The table lists the distance to the site's neighbours and change in volume per atom of 9 point defects in crystals that contain nitrogen. I calculated all values with MACE-MPA-0 in MACE 0.3.16.

```
crystal	crystal structure	defect	mean distance to neighbours (Å)	change in volume (%)
Si3N4	P6_3/m	3.12% O	1.8169	0.280
Si5GeN8	Pm	Bi-doped, cell of 28 atoms	2.1017	6.507
GaN	Cmc2_1	25% Eu, −1.2% biaxial strain in the (11-20) plane	2.2103	11.817
Ti7C3N4	R3m	4.76% Zr	2.2335	1.614
YScInN3	P3m1	Hf-doped, cell of 24 atoms	2.2710	0.006
Sc2Al2InN5	R-3m	Cd-doped, cell of 40 atoms	2.3032	2.762
Ti4C3N	Pm-3m	P-doped, cell of 32 atoms	2.3140	2.476
Si2N2O	Cmc2_1	Na-doped, cell of 30 atoms	2.3444	1.122
Sc4InN5	I4/mmm	Pb-doped, cell of 50 atoms	2.3563	0.963
```

In this set, Pb-doped Sc4InN5 has the largest distance to the site's neighbours and Si3N4 with 3.12% O the smallest distance to the site's neighbours, with values of 2.3563 Å and 1.8169 Å. In this table, the change in volume per atom and the distance to the site's neighbours show no clear relation. For the crystals that contain silicon, 3 in all, the mean distance to the site's neighbours comes to 2.0877 Å, against 2.2814 Å for the remaining ones.